Calculated volume per atom and formation energy, crystals of space group R-3m

Runs in VASP 6.6.1 with PBEsol gave the volume per atom and formation energy of the 8 crystals of space group R-3m listed in the table.

| crystal | volume per atom (Å³) | formation energy (eV/atom) |
|---|---|---|
| Li2Co3BiO8 | 10.4 | -1.377 |
| Cu7Mo6 | 13.0 | 0.182 |
| Au2IO3 | 16.9 | 0.020 |
| V3Sb2 | 17.3 | -0.184 |
| Li4Au | 17.4 | -0.152 |
| NbBiO2 | 17.8 | -1.612 |
| Bi2Te3 | 32.4 | 0.001 |
| In6Te | 35.3 | 0.105 |

Cu7Mo6 came out with the highest formation energy (0.182 eV/atom), while NbBiO2 had the lowest formation energy (-1.612 eV/atom). No clear relation between the volume per atom and the formation energy was seen in this table. For the 3 crystals that contain bismuth, the mean formation energy came to -0.996 eV/atom. For the remaining crystals it came to -0.006 eV/atom.